## A table of electron affinity, band gap and ionisation energy for films that contain gallium

Take 14 films that contain gallium. Their electron affinity, band gap and ionisation energy were worked out with PBE in VASP 6.6.1, and that is what the table shows. The geometries used here come from an earlier relaxation with PBEsol.

| crystal | crystal structure | film | electron affinity (eV) | band gap (eV) | ionisation energy (eV) |
|---|---|---|---|---|---|
| GaInO3(100) | C2/m | 12.7 Å | 4.79 | 1.9 | 6.67 |
| Ga2O3(100) | C2/m | 11.9 Å | 4.78 | 2.2 | 7.02 |
| GaCuSeS(11-20) | P3m1 | 7.7 Å | 4.38 | 0.7 | 5.11 |
| AlGa2As3(010) | Imm2 | 12.1 Å | 4.18 | 0.9 | 5.08 |
| Al2GaAs3(100) | Imm2 | 8.0 Å | 4.15 | 1.1 | 5.23 |
| GaN(110) | zinc blende | 6.4 Å | 4.14 | 1.7 | 5.79 |
| GaAlAs2(11-20) | R3m | 8.0 Å | 4.12 | 1.0 | 5.16 |
| GaInP2(110) | I-42d | 8.0 Å | 3.98 | 1.3 | 5.28 |
| Ga3Sb2As(11-20) | P3m1 | 8.5 Å | 3.95 | 0.7 | 4.62 |
| GaIn2As3(11-20) | P3m1 | 8.4 Å | 3.94 | 1.0 | 4.91 |
| Ga5Sb3As2(11-20) | R3m | 8.4 Å | 3.93 | 0.7 | 4.65 |
| GaInSb2(11-20) | P3m1 | 8.9 Å | 3.81 | 0.9 | 4.74 |
| Sc2AlGaN4(110) | P4/mmm | 10.8 Å | 3.30 | 0.4 | 3.73 |
| ScAlGaN3(110) | I4mm | 6.5 Å | 2.62 | 1.5 | 4.11 |

Of all the crystals here, the ionisation energy is highest for Ga2O3(100) (7.02 eV) and lowest for Sc2AlGaN4(110) (3.73 eV). There is a tendency here: where the electron affinity is larger, the ionisation energy is usually higher too. An exception is AlGa2As3(010): its electron affinity is larger than that of GaInP2(110) (4.18 eV against 3.98 eV), yet its ionisation energy is lower (5.08 eV against 5.28 eV). Averaged over the 3 crystals that contain nitrogen, the ionisation energy is 4.54 eV. For the remaining ones it is 5.32 eV.